### Work function and density of states near the Fermi level for a set of films that contain arsenic

Here we present work function and density of states near the Fermi level for 8 films that contain arsenic, all calculated with PBE in CP2K 2026.2. We used structures previously relaxed at the PBEsol level.

```
crystal	crystal structure	film	work function (eV)	DOS within 0.2 eV of the Fermi level (states/eV per atom)
MoAs2(100)	C2/m	15.8 Å	4.518	0.51
Sn4As3(10-11)	R-3m	10.6 Å	4.390	0.38
SrRu2As2(100)	I4/mmm	8.3 Å	4.047	0.82
SrMn2As2(11-20)	P-3m1	5.9 Å	3.231	0.59
In2WMoAs2(100)	C2/m	4.7 Å	4.042	1.08
NiAs2(001)	–	9 Å, Ni at the surface	4.590	0.49
LiZrSiAs(100)	P4/nmm	5.4 Å	4.136	0.54
SrNiCuAs2(100)	I-4m2	6.2 Å	3.770	0.56
```

In this set, the density of states near the Fermi level spans 0.38 states/eV per atom (Sn4As3(10-11)) to 1.08 states/eV per atom (In2WMoAs2(100)). Crystals with a higher density of states near the Fermi level tend to have a smaller work function.

The trend does not hold for SrRu2As2(100) and SrNiCuAs2(100). Although SrRu2As2(100) has the higher density of states near the Fermi level (0.82 states/eV per atom versus 0.56 states/eV per atom), its work function of 4.047 eV is larger than the 3.770 eV of SrNiCuAs2(100). Another counterexample comes from In2WMoAs2(100) and SrMn2As2(11-20). Although In2WMoAs2(100) shows the higher density of states near the Fermi level of the two, at 1.08 states/eV per atom against 0.59 states/eV per atom, its work function is larger, with 4.042 eV for In2WMoAs2(100) and 3.231 eV for SrMn2As2(11-20).